## Results for crystals of space group P-6m2 that contain silicon: lattice parameter a, formation energy and density

For 6 crystals of space group P-6m2 that contain silicon we compute the lattice parameter a, formation energy and density with WC in SIESTA 5.4.2. The table gives the values.

| crystal | a (Å) | formation energy (eV/atom) | density (g/cm³) |
|---|---|---|---|
| Ti6AlSiC4 | 3.06 | -0.922 | 4.42 |
| Hf6AlSiC4 | 3.27 | -0.939 | 11.06 |
| Zr6AlSiC4 | 3.32 | -0.902 | 5.87 |
| Co7Si4 | 3.82 | -0.408 | 7.15 |
| Pt7Si4 | 4.02 | -0.419 | 14.44 |
| Ru7Si4 | 4.05 | -0.195 | 8.77 |

The largest value of the lattice parameter a belongs to Ru7Si4 (4.05 Å) and the smallest to Ti6AlSiC4 (3.06 Å). The table shows a tendency for the formation energy to increase with the lattice parameter a. Hf6AlSiC4 departs from this tendency. Its lattice parameter a is larger than that of Ti6AlSiC4 (3.27 Å against 3.06 Å), but its formation energy is lower (-0.939 eV/atom against -0.922 eV/atom). Going down the group in the series Ti6AlSiC4 3.06 Å, Zr6AlSiC4 3.32 Å, Hf6AlSiC4 3.27 Å, we see no steady trend in the lattice parameter a. Averaging over the 3 crystals that contain carbon, we obtain a lattice parameter a of 3.22 Å. The remaining crystals average 3.96 Å.

Calculations of this kind leave open whether each crystal can actually be made, and some of the crystals exist only on paper.